The table below lists the density of states near the Fermi level and work function of 18 films that contain carbon, all calculated with r2SCAN in VASP. The crystal structures used here had been relaxed beforehand with PBEsol.

| crystal | crystal structure | film | DOS within 0.2 eV of the Fermi level (states/eV per atom) | work function (eV) |
|---|---|---|---|---|
| TiTa2VC4(010) | C2/m | 4.6 Å | 0.50 | 4.018 |
| ZrTi2CN2(11-20) | P3m1 | 6.2 Å | 0.44 | 3.215 |
| LiC6(10-10) | P6/mmm | 11.2 Å | 0.26 | 5.698 |
| Hf2TaC3(10-10) | P-3m1 | 5.6 Å | 0.30 | 3.741 |
| Ti2VC3(001) | Immm | 9.0 Å | 0.40 | 3.549 |
| ZrHfC2(110) | P4/mmm | 7.0 Å | 0.16 | 3.803 |
| ZrTiMo2C4(010) | C2/m | 4.6 Å | 0.39 | 3.947 |
| Ta2NbC3(10-11) | P-62m | 7.5 Å | 0.31 | 4.807 |
| Ta2C(11-20) | CdI2 type | 4.6 Å | 0.72 | 3.660 |
| Hf2CN(11-20) | R-3m | 9.7 Å | 0.35 | 3.256 |
| Zr4CN3(010) | C2/m | 4.9 Å | 0.41 | 2.915 |
| W6C5(110) | C2/m | 8.7 Å | 0.33 | 4.339 |
| CuRuBC(010) | Amm2 | 7.0 Å | 0.66 | 4.817 |
| Si3GeC2(100) | Imm2 | 4.8 Å | 0.46 | 5.341 |
| Hf4NbC5(110) | I4/mmm | 4.6 Å | 0.22 | 3.035 |
| Zr2CS(11-20) | P6_3/mmc | 8.5 Å | 0.45 | 3.070 |
| Hf2TiC3(001) | Immm | 14.3 Å | 0.23 | 3.430 |
| TaVC2(110) | P4/mmm | 4.3 Å | 0.45 | 3.444 |

Of all the crystals in the table, Ta2C(11-20) shows the highest density of states near the Fermi level (0.72 states/eV per atom) and ZrHfC2(110) the lowest (0.16 states/eV per atom). The density of states near the Fermi level and the work function show no clear relation to each other in this table. Averaged over the 5 entries that contain hafnium, the density of states near the Fermi level is 0.25 states/eV per atom, compared with 0.44 states/eV per atom for the rest.